Calculated values of band gap, volume per atom and formation energy for 8 crystals that contain germanium follow. Method: r2SCAN+D3(BJ), program: unnamed code.

| crystal | structure | band gap (eV) | volume per atom (Å³) | formation energy (eV/atom) |
|---|---|---|---|---|
| Zr2SiGeO8 | I-4m2 | 5.3 | 11.297 | -3.13 |
| SiGeO4 | P6_3mc | 5.2 | 18.639 | -2.30 |
| SiGeO4 | I4_1/a | 4.2 | 10.945 | -2.23 |
| ZrTiGe2O8 | C222 | 3.2 | 11.596 | -2.60 |
| Zn2SiGeSb4 | I-4 | 0.4 | 27.486 | -0.01 |
| GeSeS | P3m1 | 0.4 | 21.282 | -0.25 |
| BeCu2GeTe4 | I-4 | 0.2 | 25.124 | -0.18 |
| Ag2HgGeSe4 | I-42m | 0.0 | 26.121 | -0.22 |

Zn2SiGeSb4 has the highest formation energy in the table, -0.01 eV/atom, and Zr2SiGeO8 the lowest, -3.13 eV/atom. Crystals with a higher formation energy mostly have a larger volume per atom as well. Counterexample: SiGeO4 (I4_1/a), formation energy -2.23 eV/atom, volume per atom 10.945 Å³, against ZrTiGe2O8, formation energy -2.60 eV/atom, volume per atom 11.596 Å³. The formation energy is higher for SiGeO4 (I4_1/a), the volume per atom smaller.